Point defects in crystals that contain iodine, maximum atomic spin moment and gap between filled and empty levels

10 point defects in crystals that contain iodine, maximum atomic spin moment and gap between filled and empty levels. All values calculated with HSEsol in VASP. The calculations use structures relaxed earlier with PBE.

| crystal | crystal structure | defect | max. spin moment of an atom (μB) | gap between filled and empty levels (eV) |
|---|---|---|---|---|
| LiIO3 | P6_3 | F interstitial, cell of 31 atoms | 0.12 | 0.00 |
| Na3ICl2 | P-3m1 | S-doped, +2.4% biaxial strain in the (0001) plane, cell of 24 atoms | 0.49 | 0.00 |
| BaI2 | P-62m | Ba vacancy (site 2 of 2), cell of 26 atoms | 0.17 | 0.11 |
| Mg2AsI | R3m | As vacancy, cell of 27 atoms | 0.02 | 0.15 |
| CsI | CsCl type | I vacancy, cell of 31 atoms | 0.01 | 0.35 |
| LiI | NiAs type | Se-doped, cell of 48 atoms | 0.40 | 0.57 |
| GeI2 | – | I vacancy, sheet, cell of 35 atoms | 0.10 | 0.77 |
| Zn2PI | – | S-doped, sheet, cell of 36 atoms | 0.28 | 1.04 |
| CsI3 | Pnma | 4.17% Te | 0.25 | 1.06 |
| SrI2 | Pnma | Te-doped, cell of 24 atoms | 0.46 | 1.46 |

Gap between filled and empty levels and maximum atomic spin moment show no clear relation in this table.